Selected films that contain ruthenium and their calculated mean nearest-neighbour distance, work function and density of states near the Fermi level

The table below lists the mean nearest-neighbour distance, work function and density of states near the Fermi level of 7 films that contain ruthenium. All values were calculated with LDA in VASP 6.6.1.

\begin{tabular}{lrrrrr}
\hline
crystal & crystal structure & film & mean nearest-neighbour distance (Å) & work function (eV) & DOS within 0.2 eV of the Fermi level (states/eV per atom) \\
\hline
CoNiRu2(100) & – & 8 Å, Co at the surface & 2.495 & 5.41 & 1.484 \\
Ru5Si3(100) & Pbam & 5.2 Å & 2.397 & 4.67 & 0.983 \\
Ti2NiRu(110) & – & 9 Å, Ni at the surface & 2.492 & 4.25 & 0.711 \\
Ni2CuRu(101) & – & 8 Å, Ru at the surface & 2.433 & 5.68 & 1.487 \\
AgIrRu2(110) & – & 8 Å, Ag at the surface & 2.605 & 5.23 & 1.223 \\
Ti2RhRu(110) & – & 9 Å, Rh at the surface & 2.567 & 4.75 & 0.645 \\
RuWN2(11-20) & P3m1 & 4.2 Å & 1.934 & 4.31 & 0.478 \\
\hline
\end{tabular}

In general, the density of states near the Fermi level tends to be higher where the work function is larger. A counterexample is provided by Ti2RhRu(110) and Ru5Si3(100). With a work function of 4.75 eV, Ti2RhRu(110) exceeds the 4.67 eV of Ru5Si3(100) in this respect, yet its density of states near the Fermi level is lower: 0.645 states/eV per atom, as opposed to 0.983 states/eV per atom for Ru5Si3(100). The highest density of states near the Fermi level in the table belongs to Ni2CuRu(101), with 1.487 states/eV per atom. The lowest density of states near the Fermi level is that of RuWN2(11-20), with 0.478 states/eV per atom.